Band gaps for a set of crystals that contain nitrogen

Using FLEUR with LDA (VWN), band gaps were computed for 6 crystals that contain nitrogen, and these values make up the table below. Structural relaxation was not part of these runs: it had been done before with rVV10. Unlike the other columns, the mean atomic mass comes from the chemical formula, not from the calculations.

```
crystal         mean atomic mass (u)  band gap (eV)
GaN (P6_3/mmc)                    42           1.17
AlN (P6_3/mmc)                    20           1.81
BN (P6_3/mmc)                     12           3.46
BN (P-6m2)                        12           4.17
BN (wurtzite)                     12           5.01
BN (Fmm2)                         12           3.32
```

Next, set band gap against mean atomic mass. On the whole, the crystals with a larger band gap are those with a lower mean atomic mass.

Keep in mind that LDA (VWN) usually gives band gaps smaller than those measured.